Calculated density of states near the Fermi level and maximum shift of a host atom for boron vacancies

Calculated values of density of states near the Fermi level and maximum shift of a host atom for 13 boron vacancies follow. All runs used r2SCAN in the unnamed code.

| crystal | crystal structure | defect | DOS within 0.4 eV of the Fermi level (states/eV per atom) | max. shift of a host atom (Å) |
|---|---|---|---|---|
| TiB | Pnma | B vacancy, cell of 31 atoms | 0.54 | 0.18 |
| Ta3V3B4 | P2/m | B vacancy (site 1 of 2), cell of 29 atoms | 0.42 | 0.12 |
| LaBC | I4mm | B vacancy, cell of 23 atoms | 0.40 | 0.34 |
| ThTiB4 | Cmmm | B vacancy (site 1 of 3), cell of 23 atoms | 0.36 | 0.26 |
| NaPt3B | P6/mmm | B vacancy, cell of 29 atoms | 0.33 | 0.12 |
| NiB | Cmcm | B vacancy, cell of 23 atoms | 0.33 | 0.10 |
| ZrNb3B8 | P6/mmm | B vacancy (site 1 of 2), cell of 23 atoms | 0.23 | 0.04 |
| RuB2 | Pmmn | B vacancy, cell of 23 atoms | 0.20 | 0.08 |
| Lu2AlGaB8 | Amm2 | B vacancy (site 1 of 5), cell of 23 atoms | 0.18 | 0.24 |
| WB4 | Immm | B vacancy, cell of 39 atoms | 0.17 | 0.20 |
| ThB6 | Pm-3m | B vacancy, cell of 27 atoms | 0.17 | 0.07 |
| GaBSb2 | P3m1 | B vacancy (site 1 of 2), cell of 31 atoms | 0.13 | 1.46 |
| GaB6As | C2 | B vacancy (site 12 of 12), cell of 31 atoms | 0.09 | 0.67 |

The B vacancy in TiB has the highest density of states near the Fermi level in the table (0.54 states/eV per atom), and the B vacancy in GaB6As has the lowest (0.09 states/eV per atom). There is no evident relation between density of states near the Fermi level and maximum shift of a host atom in these data.